**Table of band gaps for crystals of four elements**

The following band gaps of 14 crystals of four elements were calculated with Quantum ESPRESSO at the WC level. All crystal structures are those relaxed with PBEsol before the present runs. Mean atomic masses are taken from the formulas, not from the calculations.

| crystal | structure | mean atomic mass (u) | band gap (eV) |
|---|---|---|---|
| ZrHfTi2O8 | Pmm2 | 41.12 | 2.1 |
| BaSrI2F2 | R-3m | 86.12 | 2.2 |
| Li2TaCo3O8 | R-3m | 35.69 | 1.0 |
| ZrHfTi2O8 | C222 | 41.12 | 2.3 |
| CdSn2TeSe2 | C2 | 105.90 | 0.0 |
| HfSi2GeO8 | I-4m2 | 36.27 | 1.6 |
| ScGaIn2N4 | P-42m | 50.04 | 1.3 |
| Al5Ni2Cu2Ir | Cm | 57.16 | 0.0 |
| VW3CN3 | P3m1 | 82.06 | 0.0 |
| LaYSc2O6 | P4/mmm | 41.37 | 2.5 |
| MnCoNiPd | P4mm | 69.75 | 0.0 |
| Cd3Hg2SeS4 | R3m | 94.56 | 0.0 |
| MgZnGa4O8 | F-43m | 35.47 | 2.8 |
| HfTaPb2O6 | P4/mmm | 86.98 | 0.0 |

A larger band gap generally goes with a lower mean atomic mass across these crystals. BaSrI2F2 and Li2TaCo3O8 go against this tendency: BaSrI2F2 has the larger band gap (2.2 eV against 1.0 eV), yet its mean atomic mass is higher (86.12 u against 35.69 u). For the 7 crystals that contain oxygen, the mean band gap comes to 1.8 eV, while the other crystals give 0.5 eV.

The calculations cover crystals that may never have been made. They do not show which of them can be prepared.